**Calculated net spin moment per atom and density of states near the Fermi level of films with (100) faces**

This table gives calculated values, not measured ones: the net spin moment per atom and density of states near the Fermi level of 13 films with (100) faces, obtained with PBEsol in the unnamed code.

| crystal | crystal structure | film | net moment per atom (μB) | DOS within 0.2 eV of the Fermi level (states/eV per atom) |
|---|---|---|---|---|
| CoNiCu(100) | I4mm | 4.9 Å | 0.79 | 1.303 |
| V5S2O8(100) | – | 11 Å, S at the surface | 0.32 | 0.486 |
| VO2(100) | rutile | 4.5 Å | 0.33 | 0.391 |
| MnGaNi2(100) | – | 8 Å, Mn at the surface | 1.04 | 0.753 |
| LaPrMn2As2(100) | – | 8 Å, Pr at the surface | 0.91 | 1.733 |
| CoCu3Ru(100) | – | 7 Å, Ru at the surface | 0.37 | 0.935 |
| FeCoB2(100) | Pmn2_1 | 7.5 Å | 0.27 | 0.599 |
| CoRh(100) | C2/m | 16.6 Å | 1.14 | 1.382 |
| Co2Si(100) | Pnma | 9.6 Å | 0.37 | 1.061 |
| Zn2CdRu(100) | – | 7 Å, Cd at the surface | 0.06 | 0.612 |
| Co4Pd3(100) | – | 10 Å, Pd at the surface | 1.16 | 1.074 |
| Ti2GaIn4(100) | – | 10 Å, Ga at the surface | 0.14 | 0.873 |
| Ni5Pd(100) | C2/m | 15.1 Å | 0.63 | 1.709 |

In general, the net spin moment per atom rises with the density of states near the Fermi level, although not in every case. LaPrMn2As2(100) departs from this tendency: its density of states near the Fermi level is higher than that of Co4Pd3(100) (1.733 states/eV per atom against 1.074 states/eV per atom), yet its net spin moment per atom is smaller (0.91 μB against 1.16 μB). Another exception involves Co2Si(100) and MnGaNi2(100). The density of states near the Fermi level of Co2Si(100) is higher than that of MnGaNi2(100), at 1.061 states/eV per atom versus 0.753 states/eV per atom, but its net spin moment per atom of 0.37 μB is smaller than the 1.04 μB of MnGaNi2(100). A close match in density of states near the Fermi level (1.061 states/eV per atom for Co2Si(100), 1.074 states/eV per atom for Co4Pd3(100)) comes with a clear difference in net spin moment per atom (0.37 μB for Co2Si(100), 1.16 μB for Co4Pd3(100)). The net spin moment per atom ranges from 0.06 μB for Zn2CdRu(100) to 1.16 μB for Co4Pd3(100).